Calculated outward shift of the neighbours and maximum shift of a host atom of point defects in crystals that contain zirconium

Below are 12 point defects in crystals that contain zirconium with their outward shift of the neighbours and maximum shift of a host atom. Each value was computed in UPET 0.3.1 at the PET-OMat-S+D3(BJ) level.

```
crystal	crystal structure	defect	mean outward shift of neighbours (Å)	max. shift of a host atom (Å)
ZrGeO4	Cmmm	Ge vacancy, cell of 23 atoms	0.29	0.701
ZrHfSi2O8	I-4	Hf-on-Si antisite (site 2 of 2), cell of 24 atoms	0.27	0.269
ZrS2	CdI2 type	S vacancy, −4.5% biaxial strain in the (0001) plane, cell of 26 atoms	0.22	0.232
ZrO2	P2_1/c	Zr vacancy, cell of 23 atoms	0.19	0.649
ZrHf3O8	P-4m2	Hf vacancy (site 2 of 2), cell of 47 atoms	0.16	0.172
ZrSn2S6	C2/m	Sn vacancy, cell of 26 atoms	0.14	1.259
ZrTi2S6	P-3m1	Zr-on-Ti antisite, cell of 36 atoms	0.10	0.097
ZrHf2Se5S	P3m1	S vacancy, cell of 35 atoms	0.08	0.078
Zr2TiSe4S2	P3m1	Se vacancy (site 4 of 4), cell of 35 atoms	0.04	0.039
Zr2Hf2SnS10	P-3m1	Sn-on-Zr antisite, cell of 45 atoms	0.02	0.024
Mg4ZrHfO8	C2/m	Hf-on-Mg antisite (4-fold site), cell of 28 atoms	-0.06	0.200
ZrHf2Se6	P-3m1	Zr vacancy, cell of 35 atoms	-0.07	0.080
```

The outward shift of the neighbours spans from −0.07 Å for the Zr vacancy in ZrHf2Se6 to 0.29 Å for the Ge vacancy in ZrGeO4. A larger maximum shift of a host atom usually goes with a larger outward shift of the neighbours in this table. Compare the Sn vacancy in ZrSn2S6 and the Hf-on-Si antisite in ZrHfSi2O8. The Sn vacancy in ZrSn2S6 has the larger maximum shift of a host atom, 1.259 Å against 0.269 Å. Its outward shift of the neighbours, 0.14 Å, is still smaller than the 0.27 Å of the Hf-on-Si antisite in ZrHfSi2O8. Likewise, the Hf-on-Mg antisite in Mg4ZrHfO8 does not follow the tendency when set against the S vacancy in ZrHf2Se5S. Its maximum shift of a host atom is 0.200 Å, while the S vacancy in ZrHf2Se5S has 0.078 Å. So the Hf-on-Mg antisite in Mg4ZrHfO8 has the larger maximum shift of a host atom. Its outward shift of the neighbours of −0.06 Å is still smaller than the 0.08 Å of the S vacancy in ZrHf2Se5S. Mean outward shift of the neighbours: 0.02 Å for the 3 crystals that contain selenium, 0.15 Å for the others.